The table lists the minimum optical phonon frequency and transverse speed of sound of 8 crystals of space group Cm. The values were calculated with PET-MAD-S 1.6 in UPET 0.3.1.

| crystal | min. optical phonon at Γ (cm⁻¹) | transverse speed of sound (km/s) |
|---|---|---|
| YAl4GaN6 | 106.26 | 4.564 |
| HfTa2Nb3C6 | 90.84 | 3.772 |
| TaNb5P6 | 112.13 | 3.692 |
| Al2Ga3InP6 | 61.58 | 3.447 |
| HfWN | 86.58 | 2.756 |
| AlGa3Sb3P | 50.25 | 2.570 |
| Ga2InSb2As | 52.15 | 2.273 |
| Zn2Cd3Se2S3 | 38.61 | 2.064 |

The minimum optical phonon frequency of TaNb5P6 is 112.13 cm⁻¹. This is the highest value in the table. The minimum optical phonon frequency of Zn2Cd3Se2S3 is the lowest, at 38.61 cm⁻¹. Crystals with a higher minimum optical phonon frequency mostly have a higher transverse speed of sound as well. TaNb5P6 and YAl4GaN6 are an exception. TaNb5P6 has the higher minimum optical phonon frequency (112.13 cm⁻¹ against 106.26 cm⁻¹). Yet its transverse speed of sound is lower, at 3.692 km/s against 4.564 km/s.